Below are 10 single layers with their work function and density of states near the Fermi level, as calculated in Quantum ESPRESSO with WC. The structures used here come from an earlier relaxation with PBEsol.

```
crystal    work function (eV)  DOS within 0.2 eV of the Fermi level (states/eV per atom)
V2GeO2                   5.35                                                       0.85
Nb2GeO2                  5.23                                                       0.73
NiCuBr4                  5.89                                                       0.73
NbWTe4                   4.95                                                       0.67
MgFeBr3Cl                5.09                                                       0.64
NbWSe4                   5.38                                                       0.59
Ta2GeO2                  5.13                                                       0.58
WSnO3                    3.71                                                       0.55
ZrTiPTe2                 5.00                                                       0.47
NbWS4                    5.93                                                       0.45
```

For these crystals, knowing the work function tells you little about the density of states near the Fermi level. Looking at the 3 crystals that contain germanium, their density of states near the Fermi level averages 0.72 states/eV per atom. The other crystals average 0.59 states/eV per atom.